**Calculated minimum direct gap and ionisation energy of films that contain aluminium**

The table below lists the calculated minimum direct gap and ionisation energy of 7 films that contain aluminium. All values were obtained with LDA in PySCF. The geometries were taken from an earlier relaxation with PBEsol.

| crystal | crystal structure | film | minimum direct gap (eV) | ionisation energy (eV) |
|---|---|---|---|---|
| AlBSbAs(11-20) | P3m1 | 7.5 Å | 0.52 | 4.63 |
| AlIn2SbAs2(010) | Imm2 | 8.7 Å | 0.71 | 4.87 |
| AlSb(10-10) | wurtzite | 11.3 Å | 1.06 | 5.05 |
| Al2InAs2P(100) | I-4m2 | 8.1 Å | 1.33 | 5.28 |
| AlIn4P5(11-20) | R3m | 4.1 Å | 2.01 | 5.72 |
| Al5As4P(100) | Imm2 | 4.0 Å | 2.03 | 6.02 |
| Al2InAsP2(11-20) | P3m1 | 4.0 Å | 2.09 | 6.05 |

The order of the crystals by minimum direct gap matches their order by ionisation energy exactly.